The table lists the calculated densities of states near the Fermi level of 7 crystals of space group P4/mmm, obtained at the AM05 level with ABINIT. All crystal structures had been relaxed beforehand using r2SCAN. The mean atomic mass in the table was not a result of the calculations. It followed directly from the chemical formula.

```
crystal     DOS within 0.2 eV of the Fermi level (states/eV per atom)  mean atomic mass (u)
Ca2SnPBr3                                                       0.109                 67.08
TiRh                                                            1.248                 75.39
BaPd2P2                                                         0.290                 82.42
HfNbRu2Mo4                                                      1.100                107.17
HfTa2NbMo4                                                      0.969                127.14
HfNbW2Mo4                                                       0.583                127.86
BaPd2Bi2                                                        0.519                153.63
```

At one end of the range was TiRh, with a density of states near the Fermi level of 1.248 states/eV per atom. At the other was Ca2SnPBr3, with 0.109 states/eV per atom. In this table, the mean atomic mass and the density of states near the Fermi level showed no clear relation to each other.